Point defects in crystals that contain cobalt, substitution energy and distance to the site's neighbours

This entry collects substitution energy and distance to the site's neighbours of 20 point defects in crystals that contain cobalt. We calculated everything with PET-OMat-S, using UPET.

```json
[
  {"crystal": "CoWP", "crystal structure": "Pnma", "defect": "Re-doped, cell of 24 atoms", "substitution energy (eV)": 0.29, "mean distance to neighbours (Å)": 2.7605},
  {"crystal": "CoCuSi4", "crystal structure": "R-3m", "defect": "As-doped, +4.5% biaxial strain in the (0001) plane, cell of 24 atoms", "substitution energy (eV)": 0.45, "mean distance to neighbours (Å)": 2.6681},
  {"crystal": "CoRh", "crystal structure": "WC type", "defect": "Fe-doped, cell of 36 atoms", "substitution energy (eV)": -0.09, "mean distance to neighbours (Å)": 2.6353},
  {"crystal": "Co4Si3Ge", "crystal structure": "R3", "defect": "As-doped, cell of 32 atoms", "substitution energy (eV)": 0.53, "mean distance to neighbours (Å)": 2.5912},
  {"crystal": "FeCo", "crystal structure": "CsCl type", "defect": "In-doped, cell of 32 atoms", "substitution energy (eV)": 0.65, "mean distance to neighbours (Å)": 2.5794},
  {"crystal": "TaCo3", "crystal structure": "Cu3Au type", "defect": "Ni-doped, cell of 32 atoms", "substitution energy (eV)": -0.18, "mean distance to neighbours (Å)": 2.5789},
  {"crystal": "CoSi", "crystal structure": "P2_13", "defect": "Ge-doped, cell of 32 atoms", "substitution energy (eV)": 0.99, "mean distance to neighbours (Å)": 2.5778},
  {"crystal": "Al6CoRh", "crystal structure": "P-6m2", "defect": "Sn-doped, cell of 32 atoms", "substitution energy (eV)": 1.91, "mean distance to neighbours (Å)": 2.5639},
  {"crystal": "GaCo", "crystal structure": "CsCl type", "defect": "Sn-doped, cell of 32 atoms", "substitution energy (eV)": 1.18, "mean distance to neighbours (Å)": 2.5622},
  {"crystal": "CoSbS", "crystal structure": "P2_13", "defect": "Cl-doped, cell of 24 atoms", "substitution energy (eV)": 0.62, "mean distance to neighbours (Å)": 2.4940},
  {"crystal": "LuGa5Co", "crystal structure": "P4/mmm", "defect": "Al-doped, cell of 28 atoms", "substitution energy (eV)": -0.10, "mean distance to neighbours (Å)": 2.4872},
  {"crystal": "Co3Si", "crystal structure": "P6_3/mmc", "defect": "Fe-doped, cell of 24 atoms", "substitution energy (eV)": -0.03, "mean distance to neighbours (Å)": 2.4830},
  {"crystal": "InCo3SnS2", "crystal structure": "R-3m", "defect": "P-doped, cell of 28 atoms", "substitution energy (eV)": 0.91, "mean distance to neighbours (Å)": 2.4767},
  {"crystal": "CoNiSi4", "crystal structure": "Pmmn", "defect": "Ru-doped, cell of 24 atoms", "substitution energy (eV)": 0.60, "mean distance to neighbours (Å)": 2.4139},
  {"crystal": "CoNi3Si8", "crystal structure": "Cmmm", "defect": "Cu-doped, cell of 24 atoms", "substitution energy (eV)": 1.71, "mean distance to neighbours (Å)": 2.4048},
  {"crystal": "TaNbCo4", "crystal structure": "F-43m", "defect": "Mn-doped, cell of 24 atoms", "substitution energy (eV)": -0.07, "mean distance to neighbours (Å)": 2.3630},
  {"crystal": "Fe8Co3Ni", "crystal structure": "Pm-3m", "defect": "As-doped, cell of 24 atoms", "substitution energy (eV)": -1.44, "mean distance to neighbours (Å)": 2.3623},
  {"crystal": "Co2NiS4", "crystal structure": "I4_1/amd", "defect": "Si-doped, cell of 28 atoms", "substitution energy (eV)": -0.35, "mean distance to neighbours (Å)": 2.3054},
  {"crystal": "Co2B", "crystal structure": "I4/mcm", "defect": "Cl-doped, cell of 24 atoms", "substitution energy (eV)": 4.50, "mean distance to neighbours (Å)": 2.2968},
  {"crystal": "CoNiB2", "crystal structure": "C2/m", "defect": "Cu-doped, cell of 24 atoms", "substitution energy (eV)": 1.24, "mean distance to neighbours (Å)": 2.1978}
]
```

Of all crystals in the table, Re-doped CoWP has the largest distance to the site's neighbours (2.7605 Å) and Cu-doped CoNiB2 the smallest distance to the site's neighbours (2.1978 Å). Substitution energy and distance to the site's neighbours look unrelated in this set, at least as far as we can tell from the table. We treat the defects as neutral and give their energies for exchange of atoms with the pure elements.